### Crystals that contain aluminium: band gaps

LDA calculations performed in GPAW provide the band gaps of the 6 crystals that contain aluminium collected here. Prior to these calculations, all structures were relaxed with r2SCAN. Of the quantities in the table, the mean atomic mass alone is fixed by the formula and is not a calculated result.

| crystal | structure | band gap (eV) | mean atomic mass (u) |
|---|---|---|---|
| Al4GeO8 | C2/m | 3.939 | 23.73 |
| AlP | P4_2/mnm | 1.624 | 28.98 |
| Al3Ga2InSb6 | Pm | 0.303 | 88.81 |
| AlIn3Sb4 | Amm2 | 0.000 | 107.31 |
| Ta2AlCu | Pmmm | 0.000 | 113.11 |
| AlAgS2 | Amm2 | 0.000 | 49.74 |

A larger band gap is, for most entries, accompanied by a lower mean atomic mass. This does not apply to every pair. Al3Ga2InSb6 has a larger band gap than AlAgS2 (0.303 eV and 0.000 eV) and nevertheless a higher mean atomic mass (88.81 u and 49.74 u). It is usual for LDA to give band gaps smaller than those measured.